The effective electron mass and minimum direct gap of 6 crystals that contain cadmium appear in the table that follows. They come from calculations with PBEsol+SOC, carried out in GPAW. It should be borne in mind that the atomic positions and cell shapes come from a prior relaxation with PBEsol. The mean atomic mass column is obtained from the formula alone, not from the computed results.

```
crystal            electron mass (mₑ)  minimum direct gap (eV)  mean atomic mass (u)
Cd2SeS (P3m1)                    0.08                      0.5                 83.96
ZnCd3Se2S2 (Cmm2)                0.09                      0.7                 78.08
MgCd3Se2S2 (Cmm2)                0.12                      1.1                 72.95
CaZn2CdO4 (Amm2)                 0.20                      0.8                 43.41
CdF2 (fluorite)                  0.36                      3.3                 50.14
BeCd3Se2S2 (Cmm2)                0.14                      1.2                 71.04
```

The mean atomic mass and the effective electron mass broadly move in opposite directions: the crystals with a higher mean atomic mass are, for the most part, those with a smaller effective electron mass. Compare CdF2 with CaZn2CdO4: CdF2 has the higher mean atomic mass, 50.14 u as against 43.41 u, and yet its effective electron mass (0.36 mₑ) is larger than that of CaZn2CdO4 (0.20 mₑ). Looking down the effective electron mass column, the values run from 0.08 mₑ for Cd2SeS up to 0.36 mₑ for CdF2.